Below you'll find 7 crystals of space group R-3m that contain fluorine with their volume per atom and band gap. These are calculated values. The method was PBE+D3(BJ), run in VASP. Mean atomic mass needs no calculation here. The formula alone gives it. The band gaps here are from PBE+D3(BJ). Those are usually smaller than what is measured.

| crystal | volume per atom (Å³) | mean atomic mass (u) | band gap (eV) |
|---|---|---|---|
| CsNaF2 | 19.30 | 48.5 | 5.62 |
| ZrF | 16.57 | 55.1 | 0.00 |
| Li2TiWF12 | 15.90 | 29.6 | 2.62 |
| KNaF2 | 15.55 | 25.0 | 6.13 |
| BaZnF4 | 15.42 | 46.5 | 3.60 |
| CdPtF6 | 15.10 | 52.7 | 2.32 |
| MgF2 | 11.40 | 20.8 | 6.70 |

For band gap, MgF2 is at the top with 6.70 eV. ZrF is at the bottom with 0.00 eV. Crystals with a higher mean atomic mass mostly have a smaller band gap. It is a tendency, not a strict rule. CsNaF2 and Li2TiWF12 go against this. CsNaF2 has the higher mean atomic mass, 48.5 u against 29.6 u. Yet its band gap is larger, 5.62 eV against 2.62 eV.